### Calculated elastic constant C13 and c-axis Drude plasma energy of crystals that contain niobium

Listed here are elastic constant C13 and c-axis Drude plasma energy for 11 crystals that contain niobium. The values were obtained from calculations with r2SCAN in the unnamed code.

```
crystal   structure  C13 (GPa)  c-axis Drude plasma energy (eV)
Nb2C      CdI2 type     123.81                             3.29
ZrNbSi2        R-3m     112.13                             3.32
TiNbSi         P3m1     106.82                             3.62
HfNbSi2        R-3m     115.29                             3.70
HfNbN        P4/nmm     153.47                             4.27
Nb2Si     CdI2 type     126.95                             4.39
HfNbGe2      P4/mmm      45.16                             4.81
TaNb2Ru3     P4/mmm     202.57                             4.91
NbIrRu2      P4/mmm     238.33                             7.46
NbMo2     CdI2 type     191.66                             8.07
Ta3Nb        P4/mmm     158.57                             8.78
```

Where the elastic constant C13 is higher, the c-axis Drude plasma energy is usually higher too. Not all crystals follow this pattern. For Nb2C, the elastic constant C13 is 123.81 GPa and thus higher than the 45.16 GPa of HfNbGe2, while the c-axis Drude plasma energy of Nb2C (3.29 eV) is lower than that of HfNbGe2 (4.81 eV). A further exception is given by TaNb2Ru3 and Ta3Nb: the elastic constant C13 of TaNb2Ru3 is higher (202.57 GPa against 158.57 GPa), yet its c-axis Drude plasma energy is lower (4.91 eV against 8.78 eV). The elastic constant C13 is highest for NbIrRu2 and lowest for HfNbGe2, with values of 238.33 GPa and 45.16 GPa respectively.